Below are distance to the site's neighbours, change in volume per atom and substitution energy of 8 point defects in crystals that contain silicon. All values were calculated with SevenNet-0 in SevenNet.

| crystal | crystal structure | defect | mean distance to neighbours (Å) | change in volume (%) | substitution energy (eV) |
|---|---|---|---|---|---|
| Si7Ge | P-42m | As-doped, −2.25% biaxial strain in the (001) plane, cell of 32 atoms | 2.41 | -0.11 | -0.263 |
| Si5Ge3 | P3m1 | As-doped, cell of 32 atoms | 2.44 | -0.08 | -0.108 |
| Y2Al3SiSn | Cm | Sb-doped, cell of 28 atoms | 2.97 | 0.06 | -0.180 |
| W3MoSi8 | Cmmm | Ta-doped, cell of 36 atoms | 2.66 | 0.64 | -0.002 |
| Mg2Si | antifluorite | Bi-doped, cell of 48 atoms | 2.99 | 1.84 | -0.057 |
| ZrHfSi2O8 | I-4m2 | Ti-doped, cell of 36 atoms | 1.79 | 2.10 | 0.130 |
| Si2Ge | Pm | Sb-doped, cell of 24 atoms | 2.59 | 2.22 | 0.388 |
| Si5GeC4 | Cm | Bi-doped, cell of 30 atoms | 2.27 | 3.79 | 3.733 |

- Change in volume per atom ranges from -0.11 % for As-doped Si7Ge to 3.79 % for Bi-doped Si5GeC4.
- The change in volume per atom and the substitution energy tend to rise together: a larger change in volume per atom mostly comes with a higher substitution energy.
- Sb-doped Y2Al3SiSn does not fit this trend. Its change in volume per atom is larger than that of As-doped Si5Ge3 (0.06 % against -0.08 %), yet its substitution energy is lower (-0.180 eV against -0.108 eV).